Band gap, effective hole mass, effective electron mass and mean nearest-neighbour distance across single layers

The table lists the band gap, effective hole mass, effective electron mass and mean nearest-neighbour distance of 9 single layers. All values were calculated with WC in SIESTA 5.4.2.

```
crystal  band gap (eV)  hole mass (mₑ)  electron mass (mₑ)  mean nearest-neighbour distance (Å)
ZrSn3S8            0.6             0.3                 0.3                               2.5809
HfSn3S8            0.6             0.3                 0.3                               2.5753
TiSn3S8            0.4             0.3                 0.4                               2.5314
MnCl2              1.7             1.1                 1.3                               2.5204
W2TeS3             1.6             2.9                 0.5                               2.4622
ZnCl2              5.0             1.1                 0.6                               2.4595
Mo2TeS3            1.4             3.7                 0.6                               2.4560
PbSeO3             1.1             0.8                 0.5                               1.9298
PdSeO3             0.9             2.3                 1.7                               1.8328
```

Ordering the crystals by rising effective electron mass puts them roughly in order of rising effective hole mass too. MnCl2 and W2TeS3 are an exception. MnCl2 has a larger effective electron mass than W2TeS3 (1.3 mₑ and 0.5 mₑ), but a smaller effective hole mass (1.1 mₑ and 2.9 mₑ). In the table, 3 crystals contain tin. Their mean effective hole mass is 0.3 mₑ, compared with 2.0 mₑ for the rest.